**Calculated values of electronic permittivity, minimum direct gap and volume per atom for crystals with the cubic perovskite structure**

For 16 crystals with the cubic perovskite structure, the electronic permittivity, minimum direct gap and volume per atom were calculated with PBEsol, using Quantum ESPRESSO. The results are collected in the following table.

| crystal | electronic relative permittivity | minimum direct gap (eV) | volume per atom (Å³) |
|---|---|---|---|
| PbTiO3 | 8.6 | 1.61 | 12.019 |
| HfGeO3 | 8.2 | 1.83 | 13.437 |
| TaAgO3 | 6.7 | 2.20 | 12.359 |
| KNbO3 | 6.4 | 2.18 | 12.643 |
| CaTiO3 | 6.3 | 2.34 | 11.344 |
| KTaO3 | 5.5 | 2.76 | 12.674 |
| LiTaO3 | 5.2 | 3.11 | 12.144 |
| BaZrO3 | 4.9 | 3.36 | 14.656 |
| CaHfO3 | 4.4 | 4.03 | 13.521 |
| CsCdCl3 | 3.6 | 2.24 | 28.259 |
| CsCaBr3 | 3.1 | 4.65 | 35.824 |
| CsZnF3 | 2.8 | 4.37 | 14.796 |
| RbZnF3 | 2.6 | 5.16 | 13.827 |
| BaNaF3 | 2.5 | 6.06 | 14.892 |
| KZnF3 | 2.4 | 5.54 | 13.260 |
| RbCaF3 | 2.2 | 6.64 | 17.443 |

As a tendency, the volume per atom decreased across the table as the electronic permittivity increased. This did not hold for HfGeO3 and LiTaO3. The electronic permittivity of HfGeO3 was higher (8.2 against 5.2), while its volume per atom was larger (13.437 Å³ against 12.144 Å³).

Splitting the table into the 3 crystals that contain caesium and the rest gave mean values of the volume per atom of 26.293 Å³ and 13.401 Å³, respectively. The series KZnF3 13.260 Å³, RbZnF3 13.827 Å³, CsZnF3 14.796 Å³ showed a steady rise of the volume per atom as one element was replaced by the next one down its group.